### Results for point defects in crystals that contain calcium: maximum shift of a host atom, outward shift of the neighbours and gap between filled and empty levels

Below are 13 point defects in crystals that contain calcium with their maximum shift of a host atom, outward shift of the neighbours and gap between filled and empty levels, each calculated in VASP 6.6.1 using r2SCAN.

```
crystal     crystal structure                                               defect  max. shift of a host atom (Å)  mean outward shift of neighbours (Å)  gap between filled and empty levels (eV)
CaGe2                    R-3m                         Ca vacancy, cell of 23 atoms                            0.1                                -0.023                                     0.000
SrCaAsI                  Pmm2                         Sr vacancy, cell of 31 atoms                            2.0                                -0.931                                     0.907
CaSeO4                 I4_1/a                          O vacancy, cell of 23 atoms                            0.2                                -0.115                                     3.652
Ca3Ag3AsP2                P-6  P vacancy (next to 6 Ag and 3 Ca), cell of 26 atoms                            0.1                                -0.074                                     0.000
Ca3AsCl3                Pm-3m                  Cl-on-As antisite, cell of 28 atoms                            0.1                                 0.092                                     0.000
CsCaBr3              P6_3/mmc                         Br vacancy, cell of 29 atoms                            0.3                                -0.090                                     0.942
SrCaSi                   Pnma                  Ca-on-Sr antisite, cell of 24 atoms                            0.1                                -0.024                                     0.713
CaAgAs                  P-62m                         Ca vacancy, cell of 26 atoms                            0.1                                -0.040                                     0.000
CsCaH3       cubic perovskite                         Ca vacancy, cell of 39 atoms                            0.1                                 0.103                                     0.000
CaCl2                    Pnnm                         Ca vacancy, cell of 23 atoms                            0.8                                 0.331                                     0.781
CaCO3                    R-3c                          C vacancy, cell of 29 atoms                            1.0                                -0.457                                     3.578
CaBr2                P4_2/mnm                         Br vacancy, cell of 23 atoms                            0.1                                -0.119                                     0.872
CaSiO3                    P-1            O vacancy (site 1 of 9), cell of 29 atoms                            0.3                                -0.262                                     4.831
```

Across the table, gaps between filled and empty levels and maximum shifts of a host atom mostly rise together. Not every pair follows the rule. The gap between filled and empty levels of the O vacancy in CaSiO3 is larger than that of the Sr vacancy in SrCaAsI, 4.831 eV against 0.907 eV, yet its maximum shift of a host atom, 0.3 Å, is smaller than that of the Sr vacancy in SrCaAsI, 2.0 Å. The O vacancy in CaSeO4 and the Ca vacancy in CaCl2 likewise go against the tendency. The gap between filled and empty levels of the O vacancy in CaSeO4 is larger (3.652 eV against 0.781 eV), while its maximum shift of a host atom is smaller (0.2 Å against 0.8 Å for the Ca vacancy in CaCl2). Of the crystals listed, 3 contain oxygen. Their mean gap between filled and empty levels is 4.020 eV, that of the others 0.421 eV.